This brief covers 10 crystals of the ReO3 type that contain fluorine. For each, it gives band gap and lattice parameter a. The values come from r2SCAN calculations run in VASP 6.6.1.

```
crystal,band gap (eV),a (Å)
AlF3,8.667,3.593
BiF3,3.509,4.520
YF3,7.974,4.350
LuF3,8.025,4.204
InF3,4.847,4.145
CoF3,0.000,3.793
SbF3,1.787,4.378
FeF3,1.072,3.858
LaF3,7.601,4.667
ScF3,6.968,4.042
```

At the top of the band gap range is AlF3, with 8.667 eV. At the bottom is CoF3, with 0.000 eV. Knowing the band gap of a crystal here says little about its lattice parameter a. Take ScF3 6.968 eV, YF3 7.974 eV, LaF3 7.601 eV. Only one element differs, each a row further down the same group. The band gap shows no steady trend.